Calculated bulk modulus, shear modulus and volume per atom of crystals that contain cobalt

The table below contains 7 crystals that contain cobalt, together with their bulk modulus, shear modulus and volume per atom as calculated in UPET with PET-OMat-S.

| crystal | structure | bulk modulus (GPa) | shear modulus (GPa) | volume per atom (Å³) |
|---|---|---|---|---|
| CoNiAu2Sn4 | P2/m | 93 | 37 | 19.99 |
| TaCoSn | half-Heusler | 166 | 79 | 17.67 |
| CoAgAu2 | C2/m | 119 | 25 | 16.43 |
| Al5Co | P2/m | 100 | 44 | 14.68 |
| AlCoPt2 | R3m | 186 | 74 | 14.16 |
| CoRu7 | Pmmm | 271 | 160 | 13.46 |
| MnCoNi3Pt3 | Pmmm | 174 | 91 | 13.03 |

Of all crystals listed, CoNiAu2Sn4 has the largest volume per atom (19.99 Å³), while MnCoNi3Pt3 has the smallest (13.03 Å³). As a general tendency, the bulk modulus is lower where the volume per atom is larger. An exception is found in TaCoSn and Al5Co: although the volume per atom of TaCoSn is larger (17.67 Å³ against 14.68 Å³), its bulk modulus is higher than that of Al5Co (166 GPa against 100 GPa).